Computed density and volume per atom for crystals that contain copper

The density and volume per atom of the 13 crystals that contain copper in the following table are calculated values, obtained with RPBE as implemented in GPAW. The mean atomic mass listed in the table is not a result of the calculations but follows directly from the chemical formula.

| crystal | structure | mean atomic mass (u) | density (g/cm³) | volume per atom (Å³) |
|---|---|---|---|---|
| CuAgAu2Sn2 | Cmcm | 134 | 10.77 | 20.62 |
| CuIr | R-3m | 128 | 15.46 | 13.74 |
| CuIr | CsCl type | 128 | 15.70 | 13.53 |
| Cu2SnBi | P-6m2 | 114 | 8.79 | 21.47 |
| AlCuRu | half-Heusler | 64 | 6.78 | 15.63 |
| Co2Cu | P4/mmm | 60 | 7.04 | 14.27 |
| Cu2O | Pn-3m | 48 | 5.64 | 14.05 |
| AlInCu2O4 | P-3m1 | 42 | 5.49 | 12.59 |
| Al2Cu | P4/mmm | 39 | 3.87 | 16.79 |
| AlGaCu2O4 | P-3m1 | 36 | 5.30 | 11.26 |
| ScAlCu2O4 | P-3m1 | 33 | 4.53 | 12.05 |
| ZnCuH3 | cubic perovskite | 26 | 4.80 | 9.14 |
| NaZn2CuH6 | Fm-3m | 22 | 3.80 | 9.75 |

Among the entries, Cu2SnBi has the largest volume per atom at 21.47 Å³, while ZnCuH3 has the smallest, at 9.14 Å³. In general, a higher mean atomic mass goes along with a larger volume per atom in this set. This is not without exceptions. CuIr (CsCl type), whose mean atomic mass of 128 u is higher than that of Al2Cu (39 u), has a volume per atom of 13.53 Å³, which is smaller than the 16.79 Å³ of Al2Cu.